The table lists the maximum gap near the Fermi level and maximum atomic spin moment of 8 point defects in crystals that contain gallium, as calculated with LDA in GPAW. The geometries used here were obtained from an earlier relaxation with r2SCAN.

```
crystal,crystal structure,defect,max. gap near the Fermi level (eV),max. spin moment of an atom (μB)
GaP,zinc blende,6.25% Se,0.54,0.169
AlGa5N6,R3,10% Fe,0.62,3.608
Ga2CdSe4,I-4,"Ga vacancy (site 1 of 2), cell of 34 atoms",0.74,0.095
Al3GaP4,Amm2,"P vacancy (next to 4 Al), cell of 31 atoms",1.02,0.066
GaN,zinc blende,"Ru-doped, cell of 32 atoms",1.33,0.457
MgScGaO4,R3m,"Ag-doped, cell of 28 atoms",1.58,0.389
LaGaO3,R-3c,4.17% P,1.73,0.224
Ga2O3,R-3c,"Ga vacancy, cell of 39 atoms",2.54,0.322
```

The maximum atomic spin moment and the maximum gap near the Fermi level do not appear to be related in any clear way here. Of the listed crystals, the Ga vacancy in Ga2O3 has the largest maximum gap near the Fermi level, at 2.54 eV, and GaP with 6.25% Se the smallest, at 0.54 eV. Averaged over the 3 crystals that contain oxygen, the maximum gap near the Fermi level is 1.95 eV. The remaining crystals average 0.85 eV.